### Maximum shift of a host atom and defect formation energy for a set of point defects in crystals that contain nitrogen

The maximum shift of a host atom and defect formation energy given here for 11 point defects in crystals that contain nitrogen came from PET-MAD-S 1.6 calculations run in UPET 0.3.1.

| crystal | crystal structure | defect | max. shift of a host atom (Å) | defect formation energy (eV) |
|---|---|---|---|---|
| Sc3GaN4 | P4/mmm | N vacancy (next to 4 Ga and 2 Sc), cell of 31 atoms | 0.47 | 2.2 |
| TaN | WC type | N vacancy, cell of 35 atoms | 0.03 | 3.4 |
| B2PN | R3m | B vacancy (next to 3 N and 1 P), cell of 27 atoms | 0.40 | 1.2 |
| Ti2N | P4_2/mnm | H interstitial, cell of 25 atoms | 0.02 | -0.3 |
| Ta5NbN6 | P-6 | N vacancy, cell of 35 atoms | 0.06 | 2.8 |
| Ta3Nb3C2N4 | Cm | N vacancy (site 3 of 4), cell of 35 atoms | 0.05 | 2.1 |
| ScAlGa3InN6 | R3 | N vacancy (next to 3 Ga and 1 In), cell of 23 atoms | 0.27 | 2.2 |
| Zr2Hf2CN3 | Imm2 | N vacancy (site 1 of 3), cell of 31 atoms | 0.05 | 3.5 |
| Ga2PN | P3m1 | N interstitial, cell of 37 atoms | 0.68 | 2.2 |
| Ti8N5 | P-4m2 | C interstitial, cell of 27 atoms | 2.89 | -2.5 |
| ZrN | I4/mmm | N vacancy, −0.75% biaxial strain in the (001) plane, cell of 31 atoms | 0.02 | -1.0 |

Across these crystals, the maximum shift of a host atom and the defect formation energy varied without any clear relation to each other.

The energies listed are for neutral defects, taking the pure elements as the source and sink of exchanged atoms.